Crystals of three elements: calculated shear modulus, elastic constant C44 and maximum zone-centre phonon frequency without LO shift

The shear modulus, elastic constant C44 and maximum zone-centre phonon frequency without LO shift of 16 crystals of three elements were obtained from SevenNet-l3i5+D3(BJ) calculations performed with SevenNet 0.13.0 and are collected in the table.

| crystal | structure | shear modulus (GPa) | C44 (GPa) | max. phonon at Γ, no LO shift (cm⁻¹) |
|---|---|---|---|---|
| Si5PbC6 | P3m1 | 101.1 | 84.2 | 913.23 |
| Li8GeO6 | R-3 | 67.2 | 80.2 | 653.93 |
| NbRhGe | half-Heusler | 33.3 | 40.2 | 206.00 |
| In2CS | R3m | 31.2 | 18.9 | 591.89 |
| Zn4CdS5 | R3m | 24.5 | 20.3 | 338.33 |
| Nb2Mo2O11 | R-3m | 23.0 | 18.2 | 983.54 |
| AlB5As6 | P-6m2 | 21.9 | 4.5 | 761.87 |
| Zr2SeS3 | P3m1 | 21.4 | 10.5 | 362.99 |
| Li3AgF4 | R-3m | 21.3 | 7.6 | 553.62 |
| Ge2SeS3 | P3m1 | 18.8 | 6.9 | 342.09 |
| La5AlO9 | R3 | 18.6 | 22.7 | 671.58 |
| Sn4SeS7 | P3m1 | 17.6 | 7.7 | 334.50 |
| Na5Cl4F | I4/mmm | 12.4 | 9.4 | 245.28 |
| Zn3In2Te6 | P3m1 | 10.4 | 5.6 | 187.86 |
| ZnSnSe2 | R3m | 9.2 | 5.4 | 234.77 |
| TiPbBr6 | P312 | 3.7 | 2.7 | 231.18 |

Where the elastic constant C44 is higher, the shear modulus is mostly higher too. Not every pair fits. For Na5Cl4F the elastic constant C44 is 9.4 GPa and the shear modulus is 12.4 GPa. For AlB5As6 they are 4.5 GPa and 21.9 GPa. The shear modulus of Na5Cl4F is lower, although its elastic constant C44 is higher. For La5AlO9 relative to Nb2Mo2O11, too, the tendency is not observed. With 22.7 GPa against 18.2 GPa, the elastic constant C44 of La5AlO9 is higher, whereas its shear modulus of 18.6 GPa is lower than the value of 23.0 GPa found for Nb2Mo2O11.